Computed density, density of states near the Fermi level and lattice parameter a for crystals of the Cu3Au type that contain molybdenum

We collect here the density, density of states near the Fermi level and lattice parameter a of 9 crystals of the Cu3Au type that contain molybdenum. r2SCAN calculations in the unnamed plane-wave code provide every value.

```
crystal  density (g/cm³)  DOS within 0.2 eV of the Fermi level (states/eV per atom)  a (Å)
Zn3Mo               8.66                                                      0.215   3.83
CuMo3              10.03                                                      0.518   3.87
Al3Mo               4.87                                                      0.537   3.92
AgMo3              10.47                                                      0.549   3.97
AlMo3               8.47                                                      0.709   3.95
NiMo3              10.08                                                      0.786   3.85
Ru3Mo              11.82                                                      0.851   3.83
Rh3Mo              11.96                                                      0.894   3.83
W3Mo               16.68                                                      1.213   4.01
```

A higher density usually goes with a higher density of states near the Fermi level, although the trend is not strict. Zn3Mo and Al3Mo run against this trend: Zn3Mo has the higher density (8.66 g/cm³ against 4.87 g/cm³), yet its density of states near the Fermi level is lower, 0.215 states/eV per atom against 0.537 states/eV per atom. The comparison of CuMo3 with AlMo3 gives a further counterexample. Here CuMo3 has the higher density (10.03 g/cm³ against 8.47 g/cm³), and its density of states near the Fermi level nonetheless is lower (0.518 states/eV per atom against 0.709 states/eV per atom).